Table of volume per atom and longitudinal speed of sound for crystals that contain sodium

For 15 crystals that contain sodium, the volume per atom and longitudinal speed of sound were calculated with PET-MAD-S 1.6, using UPET 0.3.1, and are given below. Whether every crystal listed can actually be made was not shown by these calculations. Some exist only on paper.

```
crystal            structure  volume per atom (Å³)  longitudinal speed of sound (km/s)
KNaI2                   R-3m                  38.3                                2.78
NaIn3Sb2Te2            P-4m2                  36.7                                2.84
Na2CuSbI6               P4/m                  36.6                                2.71
NaSnSb                P6_3mc                  31.3                                3.18
Na6ZnGa2                R-3m                  26.2                                3.66
Na2Mg2SbAs              Pccm                  24.9                                4.07
KNa3Ga6                 I4mm                  24.2                                3.75
Na2Hf3Cl8                R3m                  23.3                                3.53
NaAuSe              P6_3/mmc                  23.0                                2.82
NaAuS2              I4_1/amd                  19.7                                3.56
Na3Sc3Ag6As4P2          P321                  19.3                                4.24
NaBeAs          half-Heusler                  16.4                                5.31
Na4WMoO8               F-43m                  13.3                                4.74
NaLiNb2O4              P-3m1                  10.2                                6.79
NaLiTa2O4              P-3m1                  10.2                                5.56
```

The longitudinal speed of sound ranged from 2.71 km/s for Na2CuSbI6 to 6.79 km/s for NaLiNb2O4. Where the volume per atom was larger, the longitudinal speed of sound was usually lower. Na6ZnGa2 and NaAuSe went against this. With a volume per atom of 26.2 Å³, Na6ZnGa2 exceeded NaAuSe, at 23.0 Å³, yet the longitudinal speed of sound of Na6ZnGa2 was 3.66 km/s and thus higher than the 2.82 km/s of NaAuSe. Of the crystals in the table, 3 contain oxygen. Their longitudinal speed of sound averaged 5.70 km/s, whereas the others averaged 3.54 km/s.